Calculated values of Poisson's ratio and bulk modulus for crystals of the CsCl type

For 8 crystals of the CsCl type, the Poisson's ratio and bulk modulus were calculated with PBE using GPAW 26.7.0. The results are tabulated below.

```
crystal,Poisson's ratio,bulk modulus (GPa)
TlI,0.3261,16.86
RbF,0.3323,28.66
LiPd,0.3259,73.82
LuAg,0.3139,74.16
TiZn,0.3120,115.65
FeRh,0.3276,195.01
TaW,0.3650,246.12
ReMo,0.3215,306.61
```

Of all entries, TaW gave the highest Poisson's ratio (0.3650) and TiZn the lowest (0.3120). The Poisson's ratio and the bulk modulus showed no evident connection across these crystals. With an almost equal Poisson's ratio, at 0.3261 and 0.3276, TlI and FeRh still differed in the bulk modulus, at 16.86 GPa and 195.01 GPa.